## Calculated band gap, electron affinity and ionisation energy of films that contain lithium

Listed are 20 films that contain lithium with their band gap, electron affinity and ionisation energy, as calculated by r2SCAN in VASP. The geometries were taken from an earlier relaxation with PBEsol.

```
crystal,crystal structure,film,band gap (eV),electron affinity (eV),ionisation energy (eV)
Li2CO3(001),C2/c,8.4 Å,5.827,0.6,6.44
Li2CdSiO4(100),C2/m,4.8 Å,2.752,0.7,3.45
Li4BrCl3(010),C2/m,9.1 Å,5.524,1.2,6.71
Li2O(311),–,"14 Å, Li at the surface",3.147,1.2,4.36
Li4NCl(11-20),R-3m,7.2 Å,1.804,1.7,3.53
LiAlO2(001),P4_12_12,9.4 Å,4.491,2.1,6.62
LiNbO2(11-20),P6_3/mmc,7.2 Å,0.521,2.5,3.02
LiZnP(110),–,"8 Å, Li at the surface",1.640,2.6,4.21
Li2AlGaO4(010),C2/m,7.1 Å,3.197,2.9,6.08
LiC(010),Immm,9.6 Å,3.304,3.1,6.44
LiGaS2(010),Pna2_1,15.8 Å,3.432,3.2,6.65
LiAgCl2(11-20),R3m,8.0 Å,3.321,3.5,6.78
NaLiS2(010),C2/m,11.4 Å,1.407,3.5,4.95
LiInO2(11-20),R-3m,7.9 Å,1.886,3.7,5.54
LiZn2CuP2(110),–,"8 Å, Cu at the surface",0.950,3.7,4.67
LiScTe2(11-20),R3m,9.2 Å,1.076,3.9,4.97
LiSbTe2(100),P-42_1m,7.3 Å,1.036,4.1,5.18
LiCrPBr(11-20),P3m1,7.0 Å,0.395,4.5,4.88
LiGaO2(001),I4_1/amd,4.3 Å,1.503,4.5,6.00
LiAsSe2(110),C2/m,16.2 Å,0.313,4.8,5.13
```

The highest ionisation energy in the table is found for LiAgCl2(11-20) (6.78 eV), the lowest for LiNbO2(11-20) (3.02 eV). On the whole, the band gap is larger where the ionisation energy is higher, although the tendency is not strict. An exception is seen for LiAsSe2(110) and Li2CdSiO4(100): LiAsSe2(110) has the higher ionisation energy of the two (5.13 eV against 3.45 eV), yet its band gap is smaller (0.313 eV against 2.752 eV).